Here are the elastic constant C44, Poisson's ratio and longitudinal speed of sound I calculated for 9 crystals that contain tellurium, using Stillinger-Weber as implemented in LAMMPS. These calculations do not settle whether each of these crystals can be made, and some of them exist only on paper.

| crystal | C44 (GPa) | Poisson's ratio | longitudinal speed of sound (km/s) |
|---|---|---|---|
| Cd2HgTe2S (P3m1) | 19.75 | 0.30 | 3.442 |
| Zn2TeS (R3m) | 28.07 | 0.33 | 5.379 |
| Cd2TeSe (P-4m2) | 28.75 | 0.28 | 3.702 |
| CdHg5Te6 (P31m) | 13.80 | 0.34 | 2.852 |
| Cd6TeSe5 (P3m1) | 26.42 | 0.27 | 3.905 |
| Cd3HgTe2Se2 (P3m1) | 20.34 | 0.30 | 3.458 |
| Zn6TeS5 (P3m1) | 24.24 | 0.35 | 5.846 |
| Zn6TeSe2S3 (P3m1) | 30.08 | 0.33 | 5.457 |
| Hg6TeS5 (P31m) | 19.92 | 0.34 | 3.442 |

The elastic constant C44 follows the longitudinal speed of sound fairly well, in the sense that crystals whose longitudinal speed of sound is higher mostly have a higher elastic constant C44 too. An example that does not follow the pattern is Zn6TeS5, whose longitudinal speed of sound of 5.846 km/s exceeds the 3.702 km/s of Cd2TeSe, while the elastic constant C44 of Zn6TeS5 (24.24 GPa) is lower than that of Cd2TeSe (28.75 GPa). If you separate out the 4 crystals that contain mercury, their mean elastic constant C44 is 18.45 GPa, against 27.51 GPa for the remaining ones. No crystal in the table has an elastic constant C44 above that of Zn6TeSe2S3, which is 30.08 GPa, or below that of CdHg5Te6, which is 13.80 GPa.